# The formation energy and mean nearest-neighbour distance of crystals that contain silicon

Listed here are 11 crystals that contain silicon with their formation energy and mean nearest-neighbour distance, all calculated with SevenNet-0 using SevenNet.

| crystal | formation energy (eV/atom) | mean nearest-neighbour distance (Å) |
|---|---|---|
| SiGe3O8 (Imm2) | -1.8842 | 1.846 |
| ZrHfSi2 (Pmc2_1) | -0.8900 | 2.598 |
| Sc2SiGe (Amm2) | -0.8470 | 2.641 |
| TiReSi (P-62m) | -0.7564 | 2.531 |
| NiPdSi2 (P2_1/m) | -0.5308 | 2.359 |
| W2MoSi6 (Fmmm) | -0.4661 | 2.611 |
| BaSi (Cmcm) | -0.4608 | 2.946 |
| Co2PdSi6 (P-3m1) | -0.4190 | 2.297 |
| Ta2Si3Ge (Amm2) | -0.2652 | 2.711 |
| SiGe4Sn3 (P3m1) | 0.0720 | 2.584 |
| Si5GeSn3C9 (P31m) | 0.2748 | 1.962 |

- At 0.2748 eV/atom, the formation energy of Si5GeSn3C9 is the highest in the table. The formation energy of SiGe3O8, at -1.8842 eV/atom, is the lowest.
- No clear pattern links the mean nearest-neighbour distance to the formation energy in these data.
- The mean nearest-neighbour distance of ZrHfSi2, 2.598 Å, is close to that of SiGe4Sn3, 2.584 Å. Their formation energies, however, are -0.8900 eV/atom and 0.0720 eV/atom.